Crystals of 5 elements: computed volume per atom, formation energy and longitudinal speed of sound

Using UPET 0.3.1 with PET-MAD-S 1.6, the volume per atom, formation energy and longitudinal speed of sound were calculated for 8 crystals of 5 elements, and the table below gives the values.

| crystal | structure | volume per atom (Å³) | formation energy (eV/atom) | longitudinal speed of sound (km/s) |
|---|---|---|---|---|
| TaSi2Ge2PbC2 | P2 | 18.081 | 0.46 | 4.608 |
| Al3GaBi2SbP | Cm | 28.112 | -0.18 | 4.180 |
| Al2GaIn2Sb3As2 | Pm | 28.744 | -0.31 | 4.207 |
| Ti4Ta2WMoSi8 | Amm2 | 14.771 | -0.33 | 5.867 |
| ZnCu2SnSe2S2 | Fmm2 | 21.459 | -0.53 | 4.458 |
| ZnCd2HgTe2Se2 | Pc | 30.365 | -0.57 | 3.279 |
| Y2ScAlGaN5 | Cm | 11.870 | -1.43 | 6.821 |
| Y2Sc3Al2InN8 | Pm | 11.524 | -1.57 | 8.018 |

In most cases, a crystal with a larger volume per atom has a lower longitudinal speed of sound. An exception to the tendency is found in Al2GaIn2Sb3As2 and Al3GaBi2SbP, where the volume per atom is larger for Al2GaIn2Sb3As2 (28.744 Å³ versus 28.112 Å³) while the longitudinal speed of sound of Al2GaIn2Sb3As2 is higher (4.207 km/s versus 4.180 km/s). Among these crystals, the highest longitudinal speed of sound belongs to Y2Sc3Al2InN8 (8.018 km/s) and the lowest longitudinal speed of sound to ZnCd2HgTe2Se2 (3.279 km/s). These calculations leave open whether each crystal can be made. Several may exist only on paper.